For 10 crystals of space group P-43m, the band gaps were calculated with r2SCAN using VASP 6.6.1, and the table gives the results. All calculations use structures previously relaxed with PBE. Of the quantities shown, the mean atomic mass is the one set by the formula alone.

```
crystal	band gap (eV)	mean atomic mass (u)
Si7Sn	0.408	39
GaIn3P4	1.052	67
Rb3NaLi4S4	2.708	36
In4AsP3	0.604	78
Si7C	0.000	26
ZnCd3Te4	1.147	114
Fe4As	0.000	60
GaIn3Bi4	0.000	156
GaIn3As4	0.000	89
GaIn3Sb4	0.000	113
```

The band gap and the mean atomic mass vary here without an evident connection.